### Calculated volume per atom and density for crystals that contain strontium

This table collects 9 crystals that contain strontium. Their volume per atom and density were calculated with VASP 6.6.1 at the PBE level. Mean atomic masses are taken from the formulas and are not part of the calculated output.

```
crystal    structure  volume per atom (Å³)  density (g/cm³)  mean atomic mass (u)
Sr3Be4         Pm-3m                 36.14             1.96                 42.70
Sr4LiS2         R-3m                 41.23             2.42                 60.22
SrBr3          Fm-3m                 30.04             4.52                 81.83
Sr3Bi          Fm-3m                 42.00             4.66                117.96
Sr3InN3       P6_3/m                 20.89             4.77                 59.96
Sr3Ta     Cu3Au type                 36.91             4.99                110.95
SrZn2Tl2        Cmmm                 37.22             5.59                125.43
Sr2TlO3     P6_3/mmc                 17.39             6.80                 71.27
SrW2       CdI2 type                 19.91            12.66                151.77
```

Crystals with a higher mean atomic mass tend to have a higher density as well, though not in every case. An example that goes the other way: the mean atomic mass of Sr3Bi (117.96 u) is higher than that of Sr2TlO3 (71.27 u), and still Sr3Bi has a lower density, 4.66 g/cm³ compared with 6.80 g/cm³. Why is Sr3Bi less dense than Sr2TlO3 despite its heavier atoms? Each atom occupies more space (42.00 Å³ against 17.39 Å³), and that outweighs the extra mass.